This table holds the lattice parameter a and Young's modulus for 6 crystals of space group P3m1 that contain sulfur. None of it is measured: the numbers were computed with SevenNet-l3i5, using SevenNet.

| crystal | a (Å) | Young's modulus (GPa) |
|---|---|---|
| Mg2SeS | 4.14 | 47.4 |
| MgZnCdS3 | 4.02 | 51.2 |
| Mg2Cu2SeS3 | 3.89 | 43.0 |
| NaAlS2 | 3.87 | 30.3 |
| NaLiAl2S4 | 3.84 | 37.5 |
| Ni3Cu3Se5S | 3.82 | 19.6 |

Crystals with a larger lattice parameter a tend to have a higher Young's modulus as well, though this is a tendency and not a strict rule. An exception to watch for is Mg2SeS. Its lattice parameter a of 4.14 Å is above the 4.02 Å of MgZnCdS3, and still its Young's modulus (47.4 GPa) is lower than that of MgZnCdS3 (51.2 GPa). No crystal in the table has a lattice parameter a above that of Mg2SeS (4.14 Å) or below that of Ni3Cu3Se5S (3.82 Å). The 3 crystals that contain magnesium have a mean lattice parameter a of 4.02 Å. The others average 3.84 Å.